The table below gives the distance to the site's neighbours and maximum gap near the Fermi level of 8 point defects in crystals that contain sulfur, as calculated with PBE in GPAW 26.7.0.

| crystal | crystal structure | defect | mean distance to neighbours (Å) | max. gap near the Fermi level (eV) |
|---|---|---|---|---|
| SnS2 | – | Br-doped, sheet, cell of 36 atoms | 2.93 | 1.531 |
| CaCdSeS | Pmm2 | 25% Ga | 2.53 | 1.160 |
| CdPb2SeS2 | P3m1 | Bi-doped, cell of 24 atoms | 2.92 | 0.565 |
| KLuS2 | R-3m | 25% Sr | 3.06 | 2.073 |
| GaTlSeS | – | 11.1% Cd, sheet | 2.64 | 0.533 |
| NaYS2 | R-3m | Sr-doped, cell of 28 atoms | 2.94 | 2.212 |
| ZnCd5Se5S | Pm | 20% Al | 2.50 | 0.526 |
| Cd2HgS3 | P3m1 | In-doped, cell of 24 atoms | 2.54 | 0.467 |

A tendency can be seen for the maximum gap near the Fermi level to be larger where the distance to the site's neighbours is larger. An exception is seen with GaTlSeS with 11.1% Cd and CaCdSeS with 25% Ga: GaTlSeS with 11.1% Cd has the larger distance to the site's neighbours (2.64 Å against 2.53 Å), yet its maximum gap near the Fermi level (0.533 eV) is smaller than that of CaCdSeS with 25% Ga (1.160 eV). A mean distance to the site's neighbours of 2.62 Å is found for the 4 crystals that contain cadmium, compared with 2.89 Å for the rest.